## Calculated electron affinity, ionisation energy and band gap of films that contain oxygen

The table lists electron affinity, ionisation energy and band gap for 13 films that contain oxygen, calculated with LDA in CP2K. The geometries were taken from a previous relaxation with PBE.

\begin{tabular}{lrrrrr}
\hline
crystal & crystal structure & film & electron affinity (eV) & ionisation energy (eV) & band gap (eV) \\
\hline
CaMnO3(100) & Pnma & 5.4 Å & 4.8 & 5.502 & 0.7 \\
ZnO(10-10) & wurtzite & 14.2 Å & 5.4 & 6.242 & 0.8 \\
SnSiO4(110) & I4\_1/amd & 7.0 Å & 6.8 & 8.244 & 1.5 \\
SiO2(010) & Cc & 8.8 Å & 5.2 & 6.897 & 1.7 \\
MgGeO3(001) & C2/m & 5.9 Å & 4.9 & 6.973 & 2.1 \\
ScZnInO4(11-20) & R3m & 3.4 Å & 4.2 & 6.353 & 2.2 \\
MgZnO2(010) & Pmc2\_1 & 5.7 Å & 4.5 & 6.756 & 2.2 \\
TiO2(001) & C2/m & 6.3 Å & 4.9 & 7.248 & 2.4 \\
Na4ZrCO6(100) & C2 & 4.7 Å & 1.9 & 4.318 & 2.4 \\
Y2O3(0001) & R-3c & 10.1 Å & 1.4 & 3.904 & 2.5 \\
La2O3(0001) & P-3m1 & 6.2 Å & 2.2 & 5.973 & 3.7 \\
LaOF(110) & half-Heusler & 10.2 Å & 1.2 & 5.024 & 3.9 \\
Y2Si2O7(110) & C2/m & 10.8 Å & 2.6 & 6.662 & 4.1 \\
\hline
\end{tabular}

The band gap ranges from 0.7 eV for CaMnO3(100) to 4.1 eV for Y2Si2O7(110). The data show a tendency for band gap to decrease as electron affinity increases: entries with a larger electron affinity mostly have a smaller band gap. SiO2(010) and CaMnO3(100) do not follow this tendency. SiO2(010) has the larger electron affinity (5.2 eV against 4.8 eV), but its band gap is larger (1.7 eV against 0.7 eV).